### Calculated maximum zone-centre phonon frequency without LO shift, density and lattice parameter a of crystals of the Cu3Au type

CHGNet 0.3.0 calculations in the chgnet package give the maximum zone-centre phonon frequency without LO shift, density and lattice parameter a shown below for 12 crystals of the Cu3Au type.

```
crystal  max. phonon at Γ, no LO shift (cm⁻¹)  density (g/cm³)  a (Å)
Mg3Cd                                   177.3             3.49   4.45
Ni3Si                                   247.0             7.93   3.50
LuIn3                                    59.8             8.81   4.61
NiCu3                                   207.0             9.02   3.58
Ni3Sb                                   177.6             9.57   3.72
Ag3Hg                                    83.6            11.41   4.24
Fe3Pt                                    91.8            11.58   3.73
Cu3Au                                   178.4            11.99   3.77
Cu3Pt                                   182.3            12.34   3.73
Ag3Pt                                   161.3            12.56   4.09
Ni3Pt                                   202.3            12.71   3.65
FePt3                                   148.3            18.05   3.89
```

Values of maximum zone-centre phonon frequency without LO shift run from 59.8 cm⁻¹ (LuIn3) up to 247.0 cm⁻¹ (Ni3Si). Broadly, a crystal with a larger lattice parameter a has a lower maximum zone-centre phonon frequency without LO shift. Compared with Fe3Pt, Mg3Cd has a larger lattice parameter a (4.45 Å, 3.73 Å) and still a higher maximum zone-centre phonon frequency without LO shift (177.3 cm⁻¹, 91.8 cm⁻¹). Averaged over the 4 crystals that contain nickel, the maximum zone-centre phonon frequency without LO shift is 208.5 cm⁻¹. For the rest it is 135.3 cm⁻¹. Although Ni3Sb and Fe3Pt nearly match in lattice parameter a (3.72 Å against 3.73 Å), their maximum zone-centre phonon frequencies without LO shift are clearly apart, 177.6 cm⁻¹ against 91.8 cm⁻¹.